Each row gives shear modulus and elastic constant C11 for one of 13 crystals that contain zinc. The values come from MACE-MPA-0+D3(BJ) calculations in MACE 0.3.16.

```
crystal         structure  shear modulus (GPa)  C11 (GPa)
Zn2PI                P3m1                  9.6       85.7
ZnHg4Te5            I-4m2                 13.7       64.7
HgZnTe2               R3m                 15.5       70.2
MgZn3CdTe5            R3m                 15.7       72.9
Zn2Cd2TeSe2S         P3m1                 16.6       70.9
MgZn4Te5              R3m                 17.6       79.3
MgZnSe2              P3m1                 18.4       83.4
MgZn4Cd3O8           P3m1                 26.7      146.8
Zn4Si3GeAs8           P-4                 29.9      104.8
MgZnIn4O8           F-43m                 54.9      189.9
MgZnFeH6            F-43m                 59.7      205.9
Mg3ZnSi2Sn2O12         R3                 76.5      327.0
Mg2ZnCdO4             R3m                 77.0      268.2
```

The shear modulus ranges from 9.6 GPa for Zn2PI to 77.0 GPa for Mg2ZnCdO4. Crystals with a higher shear modulus mostly have a higher elastic constant C11 as well. The tendency does not hold for Zn2Cd2TeSe2S and Zn2PI. Here Zn2Cd2TeSe2S has the higher shear modulus, 16.6 GPa against 9.6 GPa, but a lower elastic constant C11, 70.9 GPa against 85.7 GPa. The mean shear modulus is 58.8 GPa for crystals that contain oxygen, of which there are 4. For the rest it is 21.9 GPa.